## Table of minimum direct gap and electron affinity for films that contain caesium

The table below lists the minimum direct gap and electron affinity of 6 films that contain caesium, as calculated with PBEsol in SIESTA 5.4.2. These calculations were based on structures that had earlier been relaxed with PBE.

| crystal | crystal structure | film | minimum direct gap (eV) | electron affinity (eV) |
|---|---|---|---|---|
| Cs2PtI3Cl3(11-20) | R3m | 4.0 Å | 1.47 | 4.14 |
| CsGaS2(001) | C2/c | 11.0 Å | 2.76 | 2.21 |
| CsMgCl3(11-20) | P6_3/mmc | 7.4 Å | 5.23 | 1.30 |
| CsTlICl(110) | P4mm | 3.5 Å | 3.03 | 1.82 |
| CsKPtBr3Cl3(11-20) | R3m | 3.7 Å | 1.83 | 4.47 |
| CsNaAu2(110) | P4/mmm | 5.6 Å | 0.74 | 2.79 |

The minimum direct gap and the electron affinity generally moved in opposite directions: a larger minimum direct gap mostly went with a smaller electron affinity. One exception was CsKPtBr3Cl3(11-20), whose minimum direct gap of 1.83 eV was larger than the 0.74 eV of CsNaAu2(110), while its electron affinity, 4.47 eV, was larger than that of CsNaAu2(110), 2.79 eV. No crystal in the table exceeded CsMgCl3(11-20) in minimum direct gap (5.23 eV), and none fell below CsNaAu2(110) (0.74 eV).